# Calculated maximum zone-centre phonon frequency without LO shift, mean nearest-neighbour distance and formation energy of crystals that contain gallium

We consider 8 crystals that contain gallium. Their maximum zone-centre phonon frequency without LO shift, mean nearest-neighbour distance and formation energy, given in the table, are results of PBEsol+D3 calculations carried out in SIESTA.

| crystal | structure | max. phonon at Γ, no LO shift (cm⁻¹) | mean nearest-neighbour distance (Å) | formation energy (eV/atom) |
|---|---|---|---|---|
| GaIn2As3 | I-4m2 | 245.77 | 2.5577 | -0.24 |
| GaSbTeSe2 | R3m | 204.50 | 2.7406 | -0.28 |
| Ga2TeSe | R3m | 302.71 | 2.4996 | -0.42 |
| Ga2TeSe | P3m1 | 300.44 | 2.5027 | -0.43 |
| Ga4TeSe2S | P3m1 | 326.75 | 2.4584 | -0.53 |
| Ga2In2Se3S | P3m1 | 302.06 | 2.5359 | -0.56 |
| Ga2SeS | R3m | 342.27 | 2.4034 | -0.67 |
| MgGa2GeN4 | Pmm2 | 756.32 | 1.8925 | -0.77 |

The maximum zone-centre phonon frequency without LO shift ranges from 204.50 cm⁻¹ for GaSbTeSe2 to 756.32 cm⁻¹ for MgGa2GeN4. On the whole, crystals with a larger mean nearest-neighbour distance have a lower maximum zone-centre phonon frequency without LO shift. The tendency does not hold in every case. Compare Ga2In2Se3S and Ga2TeSe (P3m1): the former has the larger mean nearest-neighbour distance (2.5359 Å against 2.5027 Å), but its maximum zone-centre phonon frequency without LO shift is higher (302.06 cm⁻¹ against 300.44 cm⁻¹). Calculations such as these cannot tell us whether every crystal listed can actually be made, and some are known only on paper.